**Crystals of space group Cm that contain germanium, calculated mean nearest-neighbour distance and band gap**

Below are mean nearest-neighbour distance and band gap of 6 crystals of space group Cm that contain germanium. All values were calculated with r2SCAN in GPAW.

```
crystal      mean nearest-neighbour distance (Å)  band gap (eV)
Y2SiGeO7                                    1.79            5.2
Si4GeSnC6                                   1.91            1.3
Co3RuSi2Ge2                                 2.35            0.0
HfTaSi3Ge                                   2.55            0.0
Ge2Bi2Te4S                                  2.73            0.6
Ge2Sb2Te5                                   2.81            0.0
```

Crystals with a larger mean nearest-neighbour distance mostly have a smaller band gap. An exception: Ge2Bi2Te4S has a larger mean nearest-neighbour distance than Co3RuSi2Ge2 (2.73 Å against 2.35 Å), while its band gap is larger (0.6 eV against 0.0 eV).